Below are 12 crystals of space group Cmmm. Their formation energy, mean nearest-neighbour distance and density of states near the Fermi level were computed at the PBEsol level with GPAW 26.7.0.

```
crystal   formation energy (eV/atom)  mean nearest-neighbour distance (Å)  DOS within 0.2 eV of the Fermi level (states/eV per atom)
AgW3                            0.32                                2.710                                                        0.6
InSbTe4                         0.15                                2.910                                                        0.9
Cd2PbS3                        −0.29                                2.610                                                        0.1
YMg2B6                         −0.30                                2.033                                                        0.2
In3Ni2Pd                       −0.31                                2.640                                                        0.5
CaGe2                          −0.42                                2.664                                                        0.4
VWSi4                          −0.49                                2.570                                                        0.3
Mn2AlB2                        −0.51                                1.997                                                        0.5
ZrGa2                          −0.64                                2.756                                                        0.3
NbSeO                          −1.55                                2.214                                                        0.5
Hf2TiVN4                       −1.65                                2.177                                                        0.4
TaRuO4                         −1.94                                1.997                                                        0.7
```

Of all the crystals, InSbTe4 has the highest density of states near the Fermi level, with 0.9 states/eV per atom. At the other end stands Cd2PbS3, with 0.1 states/eV per atom. We look for a trend between the mean nearest-neighbour distance and the density of states near the Fermi level. This table shows none.